This table covers 10 crystals of space group R-3m. For each of them it gives the elastic constant C44 and formation energy. The values come from PET-MAD-S 1.6 calculations run in UPET.

```
crystal,C44 (GPa),formation energy (eV/atom)
SrPbF4,30,-3.4364
Zr2HfTa2N5,171,-1.5793
Hf2Mo2CN3,154,-0.9373
HfTa2Nb2C5,204,-0.8139
AlWN2,261,-0.7712
Ta2SiC,87,-0.5099
In2TeSe,20,-0.4720
Zn3CdAu4,27,-0.1021
V3BiSb,13,-0.0304
Zn2Ag3,20,0.0036
```

The table shows a tendency. A higher elastic constant C44 usually comes with a lower formation energy. AlWN2 and SrPbF4 go against this tendency. AlWN2 has the higher elastic constant C44, 261 GPa against 30 GPa. Yet its formation energy is higher, -0.7712 eV/atom against -3.4364 eV/atom. No crystal in the table exceeds the elastic constant C44 of AlWN2, which is 261 GPa. None falls below that of V3BiSb, which is 13 GPa.

These calculations do not show whether every crystal here can be made. Some of them exist only on paper.